Using PBE in VASP 6.6.1, we calculated the formation energy and maximum atomic spin moment of 8 crystals that contain cobalt, and the results are listed below. Mean atomic mass needs no calculation of the crystal. It is fixed by the formula.

```
crystal       structure  formation energy (eV/atom)  mean atomic mass (u)  max. spin moment of an atom (μB)
TaCr7Co4As12         Pm                       −0.21                 69.99                               2.4
Fe2CoNi3Pd2        Pmm2                       −0.04                 69.94                               3.0
Ta2Cr2Co4Si7     I4/mmm                       −0.47                 59.88                               1.3
Fe2CoSi          P4/mmm                       −0.28                 49.68                               2.2
Fe2Co2N          P4/mmm                       −0.02                 48.71                               2.4
ScCo4Si2       P4_2/mnm                       −0.57                 48.12                               0.2
FeCo2B             Pnma                       −0.22                 46.13                               2.4
Sc4CoP           P4/mcc                       −0.59                 44.96                               0.0
```

There is a general tendency for the maximum atomic spin moment to be larger in crystals whose formation energy is higher. Exceptions exist. For Fe2Co2N, the formation energy is −0.02 eV/atom and the maximum atomic spin moment 2.4 μB, for Fe2CoNi3Pd2 they are −0.04 eV/atom and 3.0 μB, so the formation energy of Fe2Co2N is higher while its maximum atomic spin moment is smaller. Splitting the table, the 4 entries that contain iron come out at a mean maximum atomic spin moment of 2.5 μB, compared with 1.0 μB for the remainder. The largest maximum atomic spin moment in the table belongs to Fe2CoNi3Pd2 (3.0 μB). The smallest maximum atomic spin moment belongs to Sc4CoP (0.0 μB).